Calculated density, volume per atom and minimum direct gap of crystals that contain calcium

The following table gives the density, volume per atom and minimum direct gap for 12 crystals that contain calcium. Every entry is the result of a PBEsol calculation performed with SIESTA 5.4.2.

```
crystal,structure,density (g/cm³),volume per atom (Å³),minimum direct gap (eV)
Ca2HfPbO6,P4/mmm,6.6,14.18,1.23
RbCaHfNbO6,F-43m,6.2,13.27,2.34
CaZn2As2,P-3m1,5.2,20.50,0.54
CaZn3O4,Cm,4.8,12.99,1.48
Ca3PbF8,Cmmm,4.6,14.32,5.02
CaMoO4,I4_1/a,4.3,12.83,3.18
Ca2ZrO4,I4/mmm,3.9,14.20,3.29
CaTiO3,P4mm,3.9,11.61,2.78
Ca6GeO8,Fm-3m,3.5,13.76,2.74
CaSe,P6_3/mmc,3.2,31.34,2.72
NaCaBr3,cubic perovskite,2.9,34.61,3.48
CaCl2,fluorite,2.5,24.41,5.02
```

I find that density and minimum direct gap tend to move in opposite directions: where the density is higher, the minimum direct gap is usually smaller. I note an exception in Ca3PbF8 and CaSe. Although Ca3PbF8 has a higher density (4.6 g/cm³) than CaSe (3.2 g/cm³), its minimum direct gap of 5.02 eV is larger than the 2.72 eV found for CaSe.